Below are 9 cadmium-doped crystals that contain tellurium. For each, the distance to the site's neighbours and change in volume per atom were calculated with PBEsol, using the unnamed code.

| crystal | crystal structure | defect | mean distance to neighbours (Å) | change in volume (%) |
|---|---|---|---|---|
| PbTe | rock salt | Cd-doped, cell of 32 atoms | 3.0966 | −1.12 |
| GaIn3Te4 | P-1 | Cd-doped, cell of 32 atoms | 3.0160 | −0.55 |
| Ge2BiSbTe5 | Cm | Cd-doped, cell of 36 atoms | 3.0096 | −0.64 |
| CuAgHgGeTe4 | I-4 | Cd-doped, cell of 40 atoms | 2.8271 | −0.01 |
| Cu2HgSiTe4 | I-42m | Cd-doped, cell of 40 atoms | 2.8140 | −0.02 |
| In4CuAg3Te8 | P-4 | Cd-doped, cell of 32 atoms | 2.8030 | −0.55 |
| Ag2SnTe2Se | Cm | Cd-doped, cell of 36 atoms | 2.7843 | 0.93 |
| MnGaCu2Te4 | I-4 | Cd-doped, cell of 32 atoms | 2.7804 | 0.70 |
| ZnCu2GeTe4 | I-4 | Cd-doped, cell of 32 atoms | 2.7645 | 1.35 |

The distance to the site's neighbours and the change in volume per atom tend to move in opposite directions. Where the distance to the site's neighbours is larger, the change in volume per atom is mostly smaller. Cd-doped CuAgHgGeTe4 is an exception. Its distance to the site's neighbours is larger than that of Cd-doped In4CuAg3Te8 (2.8271 Å against 2.8030 Å). Yet its change in volume per atom, −0.01 %, is larger than that of Cd-doped In4CuAg3Te8, −0.55 %. The change in volume per atom reaches its maximum for Cd-doped ZnCu2GeTe4 and its minimum for Cd-doped PbTe. The two values are 1.35 % and −1.12 %.